### The density and formation energy of crystals that contain zirconium

For 10 crystals that contain zirconium, the density and formation energy were calculated with LDA using SIESTA 5.4.2, and the results are collected in the following table.

```
crystal             density (g/cm³)  formation energy (eV/atom)
SrZrO2 (R3m)                    4.8                      -2.794
Zr2Si3Sn2C3 (R3m)               5.6                       0.210
Zr2HfS6 (P-3m1)                 5.7                      -1.684
ZrSe2 (P4_2/nmc)                6.0                      -1.161
ZrTiTe4 (P2/m)                  6.7                      -0.815
Zr3TiN4 (R-3m)                  7.1                      -2.385
ZrAlInNi2 (Cmmm)                7.6                      -0.378
ZrNbN2 (C2/m)                   8.0                      -2.024
ZrTiPb2O6 (P4/mmm)              8.4                      -2.855
ZrTa2C3 (C2/m)                 12.0                      -0.860
```

- In this table, the density and the formation energy show no clear relation to each other.
- The highest formation energy in the table belongs to Zr2Si3Sn2C3 (0.210 eV/atom), while ZrTiPb2O6 has the lowest (-2.855 eV/atom).
- Little separates Zr2Si3Sn2C3 and Zr2HfS6 in density (5.6 g/cm³ and 5.7 g/cm³), but their formation energy clearly differs, at 0.210 eV/atom and -1.684 eV/atom respectively.